Computed elastic constant C33, static permittivity, longitudinal speed of sound and elastic constant C44 of crystals of space group R3

This table gives calculated values of the elastic constant C33, static permittivity, longitudinal speed of sound and elastic constant C44 for 11 crystals of space group R3. All values come from PBEsol calculations run in VASP.

| crystal | C33 (GPa) | static relative permittivity | longitudinal speed of sound (km/s) | C44 (GPa) |
|---|---|---|---|---|
| Li2TaPO6 | 354.8 | 28 | 7.809 | 158.89 |
| Sc2GaInO6 | 252.6 | 17 | 7.281 | 74.11 |
| MgZnGe2O6 | 273.7 | 13 | 7.187 | 56.61 |
| ScAl2BiO6 | 243.1 | 28 | 6.778 | 89.55 |
| LuScAlInO6 | 222.4 | 15 | 6.465 | 75.24 |
| ScAl2InS6 | 145.9 | 19 | 6.393 | 39.40 |
| MgCdSn2O6 | 186.6 | 12 | 5.927 | 48.90 |
| Hf3Si3N8 | 373.1 | 19 | 5.889 | 72.81 |
| NaLiGeTeO6 | 26.1 | 9 | 4.608 | 16.19 |
| CsCdP3O6 | 135.9 | 8 | 4.193 | 21.44 |
| CsCdAs3O6 | 75.8 | 9 | 3.088 | 12.43 |

The elastic constant C44 and the longitudinal speed of sound tend to move together in this table, although not every pair of crystals follows the pattern. ScAl2BiO6 and Sc2GaInO6 go against this tendency. The elastic constant C44 is 89.55 GPa for ScAl2BiO6 and 74.11 GPa for Sc2GaInO6, so it is higher for ScAl2BiO6, but the longitudinal speed of sound of ScAl2BiO6 is lower: 6.778 km/s compared with 7.281 km/s. The longitudinal speed of sound ranges from 3.088 km/s for CsCdAs3O6 to 7.809 km/s for Li2TaPO6.